Computed maximum atomic spin moment and volume per atom of some crystals that contain titanium

The table collects calculated maximum atomic spin moment and volume per atom for 16 crystals that contain titanium. The method was PBE, and the program VASP 6.6.1.

| crystal | structure | max. spin moment of an atom (μB) | volume per atom (Å³) |
|---|---|---|---|
| TiNiAs | Pnma | 0.00 | 13.87 |
| Sr2TiMoS6 | I4/m | 0.70 | 21.29 |
| TiNbO4 | I4_1md | 0.33 | 11.40 |
| Ti3Fe2Ge | Fd-3m | 0.00 | 14.07 |
| Ti4Cr2Ge5 | Ibam | 0.61 | 14.94 |
| Ti3Fe5P4 | Pm | 0.01 | 11.84 |
| TiNiP | Pnma | 0.00 | 12.48 |
| Ti2FeMo | P2/m | 0.79 | 14.54 |
| TiVO4 | Imm2 | 0.98 | 11.40 |
| Ti3Al2FeB | Fd-3m | 0.00 | 13.98 |
| TiMnSb2 | P-3m1 | 3.32 | 21.25 |
| Ti3Al2NiC | Fd-3m | 0.00 | 13.42 |
| TiTaN2O | Fmmm | 0.88 | 11.68 |
| TiFeP | Pnma | 0.00 | 12.27 |
| TiMnN | I-4m2 | 2.82 | 11.64 |
| Ti4Co7Ge6 | Im-3m | 0.00 | 13.21 |

Ordering the crystals by maximum atomic spin moment does not bring any evident order to their volume per atom.